**Mean nearest-neighbour distance and work function for a set of films with (0001) faces**

Given: the mean nearest-neighbour distance and work function of 9 films with (0001) faces, as calculated with PBEsol in VASP.

| crystal | crystal structure | film | mean nearest-neighbour distance (Å) | work function (eV) |
|---|---|---|---|---|
| Co(0001) | – | 10 Å, Co at the surface | 2.401 | 5.10 |
| Ce2SeO2(0001) | – | 12 Å, Se at the surface | 2.505 | 5.39 |
| Cu(0001) | hcp | 10.3 Å | 2.517 | 4.92 |
| TaSi2(0001) | P6_222 | 10.9 Å | 2.575 | 4.25 |
| AlRh3(0001) | P6_3/mmc | 4.3 Å | 2.585 | 4.90 |
| AlAg(0001) | – | 10 Å, Al at the surface | 2.802 | 4.18 |
| Sc2Zn3Cd3(0001) | – | 10 Å, Zn at the surface | 2.810 | 3.91 |
| Ag3Au(0001) | – | 9 Å, Ag at the surface | 2.857 | 4.68 |
| Mg(0001) | R-3m | 5.2 Å | 3.166 | 3.84 |

The largest mean nearest-neighbour distance belongs to Mg(0001), at 3.166 Å, and the smallest mean nearest-neighbour distance to Co(0001), at 2.401 Å. Crystals with a larger work function mostly have a smaller mean nearest-neighbour distance. An exception: Ag3Au(0001) has a larger work function than AlAg(0001) (4.68 eV against 4.18 eV), and still its mean nearest-neighbour distance of 2.857 Å is larger than that of AlAg(0001), 2.802 Å.